Listed here are 8 point defects in crystals that contain antimony together with their change in volume per atom and density of states near the Fermi level, as calculated in SIESTA at the LDA level.

```
crystal     crystal structure                      defect  change in volume (%)  DOS within 0.4 eV of the Fermi level (states/eV per atom)
In2Au2BiSb              P-4m2                      25% Sn                  0.83                                                      0.406
AlAgSb4O12               P2/m                    12.5% Sn                 -1.04                                                      0.135
GaInSbP                  P3m1                      25% Si                 -0.95                                                      0.160
GaGe2SbTe5               P3m1                       5% As                 -0.94                                                      0.320
HgGeSb2                   R3m                      25% Si                 -8.78                                                      0.316
ZrWSb2Cl2               P-6m2                      25% Se                  1.58                                                      0.592
Cu3SbS4                 I-42m                    16.7% Zn                  2.63                                                      0.329
MgAgSb           half-Heusler  Si-doped, cell of 24 atoms                 -2.45                                                      0.155
```

Of the crystals listed, ZrWSb2Cl2 with 25% Se has the highest density of states near the Fermi level (0.592 states/eV per atom) and AlAgSb4O12 with 12.5% Sn the lowest (0.135 states/eV per atom). Crystals with a larger change in volume per atom generally have a higher density of states near the Fermi level as well, though not without exception. AlAgSb4O12 with 12.5% Sn and HgGeSb2 with 25% Si run against this trend. The change in volume per atom of AlAgSb4O12 with 12.5% Sn is larger (-1.04 % versus -8.78 %), while its density of states near the Fermi level is lower (0.135 states/eV per atom versus 0.316 states/eV per atom).